Here are 19 crystals that contain lithium. The columns show minimum direct gap and formation energy. These are calculated values. The method is PBEsol, and the program is VASP 6.6.1. One column is not computed: the mean atomic mass. It is taken from the formula.

```json
[
  {"crystal": "LiSnN (P6_3mc)", "minimum direct gap (eV)": 1.78, "mean atomic mass (u)": 46.55, "formation energy (eV/atom)": -0.2938},
  {"crystal": "NaLiCu2Te2 (P-3m1)", "minimum direct gap (eV)": 0.92, "mean atomic mass (u)": 68.70, "formation energy (eV/atom)": -0.4910},
  {"crystal": "Li3SbTe3S (R3m)", "minimum direct gap (eV)": 0.29, "mean atomic mass (u)": 69.68, "formation energy (eV/atom)": -0.5101},
  {"crystal": "NaLiAs2Se4 (Cm)", "minimum direct gap (eV)": 0.57, "mean atomic mass (u)": 61.96, "formation energy (eV/atom)": -0.5196},
  {"crystal": "Li2HgSiTeSe3 (Cm)", "minimum direct gap (eV)": 1.03, "mean atomic mass (u)": 75.88, "formation energy (eV/atom)": -0.6331},
  {"crystal": "KLiTa2Se6 (R3)", "minimum direct gap (eV)": 0.43, "mean atomic mass (u)": 88.18, "formation energy (eV/atom)": -0.7280},
  {"crystal": "Li12CrMoN8 (P-4m2)", "minimum direct gap (eV)": 1.91, "mean atomic mass (u)": 15.60, "formation energy (eV/atom)": -0.7989},
  {"crystal": "Li2GeS3 (Cmc2_1)", "minimum direct gap (eV)": 2.58, "mean atomic mass (u)": 30.45, "formation energy (eV/atom)": -0.9102},
  {"crystal": "KLiTa2S6 (R3)", "minimum direct gap (eV)": 0.72, "mean atomic mass (u)": 60.03, "formation energy (eV/atom)": -0.9760},
  {"crystal": "Li2YTe2F (Cmmm)", "minimum direct gap (eV)": 0.90, "mean atomic mass (u)": 62.83, "formation energy (eV/atom)": -1.6600},
  {"crystal": "LiGePO4 (I-4)", "minimum direct gap (eV)": 3.01, "mean atomic mass (u)": 24.93, "formation energy (eV/atom)": -1.9578},
  {"crystal": "CaLiNbPbO6 (F-43m)", "minimum direct gap (eV)": 2.09, "mean atomic mass (u)": 44.31, "formation energy (eV/atom)": -2.0439},
  {"crystal": "Li4TaV2BiO12 (R3)", "minimum direct gap (eV)": 1.53, "mean atomic mass (u)": 35.58, "formation energy (eV/atom)": -2.1748},
  {"crystal": "Li6PClO5 (F-43m)", "minimum direct gap (eV)": 5.45, "mean atomic mass (u)": 14.47, "formation energy (eV/atom)": -2.2544},
  {"crystal": "LiTaNbHO6 (R3)", "minimum direct gap (eV)": 3.25, "mean atomic mass (u)": 37.78, "formation energy (eV/atom)": -2.3470},
  {"crystal": "Li4AgF5 (I4/mmm)", "minimum direct gap (eV)": 2.55, "mean atomic mass (u)": 23.06, "formation energy (eV/atom)": -2.4344},
  {"crystal": "Li2MgNb2O7 (I4/mmm)", "minimum direct gap (eV)": 2.05, "mean atomic mass (u)": 28.00, "formation energy (eV/atom)": -2.5136},
  {"crystal": "LiLaHfTiO6 (F-43m)", "minimum direct gap (eV)": 2.41, "mean atomic mass (u)": 46.82, "formation energy (eV/atom)": -3.1595},
  {"crystal": "Li2SiF6 (P321)", "minimum direct gap (eV)": 8.29, "mean atomic mass (u)": 17.33, "formation energy (eV/atom)": -3.1711}
]
```

The minimum direct gap and the formation energy tend to move in opposite directions. A larger minimum direct gap usually comes with a lower formation energy. LiSnN and KLiTa2Se6 break this trend. LiSnN has the larger minimum direct gap of the two, 1.78 eV against 0.43 eV. Yet its formation energy is higher: −0.2938 eV/atom against −0.7280 eV/atom.

Li2GeS3 and Li4TaV2BiO12 likewise go against the tendency. The minimum direct gap of Li2GeS3 is 2.58 eV, and that of Li4TaV2BiO12 is 1.53 eV. The larger minimum direct gap belongs to Li2GeS3. Even so, Li2GeS3 has the higher formation energy. Its value is −0.9102 eV/atom, compared with −2.1748 eV/atom for Li4TaV2BiO12. Split the table into two groups. The 7 crystals that contain oxygen have a mean formation energy of −2.3501 eV/atom. The rest average −1.0938 eV/atom.

These calculations do not show whether every crystal here can be made. Some exist only on paper.